Below are the net spin moments per atom of 19 crystals that contain iron. These were computed, not measured. We used TPSS as run in VASP. We did not relax the structures here. That had been done earlier with PBEsol. No calculation was needed for the mean atomic mass. The formula fixed it.

```
crystal             net moment per atom (μB)  mean atomic mass (u)
SrTiFe2O6 (R3)                           0.0                  34.3
Fe2CoMo3B3 (Amm2)                        0.3                  54.5
FeNi (WC type)                           1.6                  57.3
Fe2CoNi (P4/mmm)                         2.0                  57.3
Fe2CoNi (Cmmm)                           1.8                  57.3
MnFeNi6 (P4/mmm)                         1.2                  57.9
FeNi3 (Cu3Au type)                       1.2                  58.0
FeCo2Ni (Pmm2)                           1.6                  58.1
HfFe2PbO6 (R3)                           0.0                  59.3
Fe2Ni9Pd (Cmmm)                          1.0                  62.2
FeRuBi2O6 (R3)                           0.4                  67.1
Mn2FePd (P4/mmm)                         2.0                  68.0
Fe2CoPd (Cmmm)                           1.9                  69.3
MnFeNi3Pd3 (P-4m2)                       1.2                  75.8
Fe3Pd2 (I4/mmm)                          1.7                  76.1
Fe2CoPt (Pmmm)                           1.8                  91.4
Fe2CoPt (Cmmm)                           1.8                  91.4
LaFe4Sb12 (Im-3)                         0.1                 107.3
FeNiPt2 (Pmm2)                           1.1                 126.2
```

No clear pattern connected mean atomic mass with net spin moment per atom among these crystals. The mean atomic mass was almost equal for FeRuBi2O6 (67.1 u) and Mn2FePd (68.0 u). The net spin moment per atom was not: 0.4 μB and 2.0 μB.